### Crystals that contain tantalum: formation energy and volume per atom

Calculations with r2SCAN in VASP 6.6.1 provided the formation energy and volume per atom of 10 crystals that contain tantalum, which are summarized in the table below. Only the mean atomic mass is not a calculated quantity here. It is fixed by the formula.

| crystal | structure | formation energy (eV/atom) | mean atomic mass (u) | volume per atom (Å³) |
|---|---|---|---|---|
| TaWMo2P4 | Pmm2 | −0.69 | 85.1 | 14.77 |
| Ta2NbAl2W3 | C2 | −0.14 | 132.5 | 16.34 |
| TaIr2 | P6_422 | −0.44 | 188.5 | 15.67 |
| Ta2NbWMo2C3N3 | Cm | −0.62 | 75.7 | 10.48 |
| Ta2WMo3C3N3 | P31m | −0.48 | 76.0 | 10.36 |
| Ti4Ta3VC8 | C2/m | −0.91 | 55.1 | 10.42 |
| Ta3Nb3Zn4 | Amm2 | 0.05 | 108.3 | 16.42 |
| TaW2Si3 | Cm | −0.23 | 105.5 | 14.84 |
| Ta6WGe7 | C2/m | 0.06 | 127.0 | 17.56 |
| LaScTaNbO8 | I-4 | −3.42 | 48.8 | 12.51 |

- The largest volume per atom in the table belongs to Ta6WGe7, at 17.56 Å³, and the smallest to Ta2WMo3C3N3, at 10.36 Å³.
- When the crystals are compared pairwise, the one with the higher formation energy mostly has the larger volume per atom too.
- Not every pair follows the rule. For Ta2WMo3C3N3 the formation energy is −0.48 eV/atom and for LaScTaNbO8 it is −3.42 eV/atom, yet the volume per atom of Ta2WMo3C3N3 (10.36 Å³) is smaller than that of LaScTaNbO8 (12.51 Å³).